We begin with a table of 17 films with (110) faces, giving the surface energy and mean nearest-neighbour distance of each as calculated with SevenNet-l3i5 in the program SevenNet 0.13.0.

```json
[
  {"crystal": "SnPbTe2(110)", "crystal structure": "P4/mmm", "film": "9.5 Å", "surface energy (J/m²)": 0.200, "mean nearest-neighbour distance (Å)": 3.162},
  {"crystal": "BeTe(110)", "crystal structure": "zinc blende", "film": "11.9 Å", "surface energy (J/m²)": 0.363, "mean nearest-neighbour distance (Å)": 2.407},
  {"crystal": "Li3In(110)", "crystal structure": "Fm-3m", "film": "4.7 Å", "surface energy (J/m²)": 0.437, "mean nearest-neighbour distance (Å)": 2.819},
  {"crystal": "Li2PtSb(110)", "crystal structure": "F-43m", "film": "6.7 Å", "surface energy (J/m²)": 0.519, "mean nearest-neighbour distance (Å)": 2.637},
  {"crystal": "Ca3BN3(110)", "crystal structure": "P4/mmm", "film": "7.6 Å", "surface energy (J/m²)": 0.537, "mean nearest-neighbour distance (Å)": 1.900},
  {"crystal": "ScAuSn(110)", "crystal structure": "half-Heusler", "film": "20.7 Å", "surface energy (J/m²)": 0.791, "mean nearest-neighbour distance (Å)": 2.794},
  {"crystal": "Al2NiPt(110)", "crystal structure": "P4/mmm", "film": "6.3 Å", "surface energy (J/m²)": 1.337, "mean nearest-neighbour distance (Å)": 2.520},
  {"crystal": "TiAu(110)", "crystal structure": "Pmma", "film": "3.6 Å", "surface energy (J/m²)": 1.364, "mean nearest-neighbour distance (Å)": 2.615},
  {"crystal": "CoNiSi4(110)", "crystal structure": "I4_1/amd", "film": "5.7 Å", "surface energy (J/m²)": 1.419, "mean nearest-neighbour distance (Å)": 2.300},
  {"crystal": "MnAl2Co(110)", "crystal structure": "P4/mmm", "film": "5.9 Å", "surface energy (J/m²)": 1.647, "mean nearest-neighbour distance (Å)": 2.453},
  {"crystal": "NbC(110)", "crystal structure": "zinc blende", "film": "8.6 Å", "surface energy (J/m²)": 1.657, "mean nearest-neighbour distance (Å)": 2.059},
  {"crystal": "FeCo2Si(110)", "crystal structure": "Heusler", "film": "5.9 Å", "surface energy (J/m²)": 1.928, "mean nearest-neighbour distance (Å)": 2.388},
  {"crystal": "Mn2CoSi(110)", "crystal structure": "F-43m", "film": "6.0 Å", "surface energy (J/m²)": 1.998, "mean nearest-neighbour distance (Å)": 2.375},
  {"crystal": "TaAl(110)", "crystal structure": "P4/mmm", "film": "7.9 Å", "surface energy (J/m²)": 1.999, "mean nearest-neighbour distance (Å)": 2.829},
  {"crystal": "FeNi(110)", "crystal structure": "P4/mmm", "film": "5.2 Å", "surface energy (J/m²)": 2.318, "mean nearest-neighbour distance (Å)": 2.490},
  {"crystal": "Co(110)", "crystal structure": "fcc", "film": "3.7 Å", "surface energy (J/m²)": 2.361, "mean nearest-neighbour distance (Å)": 2.304},
  {"crystal": "WMo2(110)", "crystal structure": "I4/mmm", "film": "11.1 Å", "surface energy (J/m²)": 2.846, "mean nearest-neighbour distance (Å)": 2.692}
]
```

The mean nearest-neighbour distance is largest for SnPbTe2(110) (3.162 Å) and smallest for Ca3BN3(110) (1.900 Å). In this table there is no clear relation between the surface energy and the mean nearest-neighbour distance.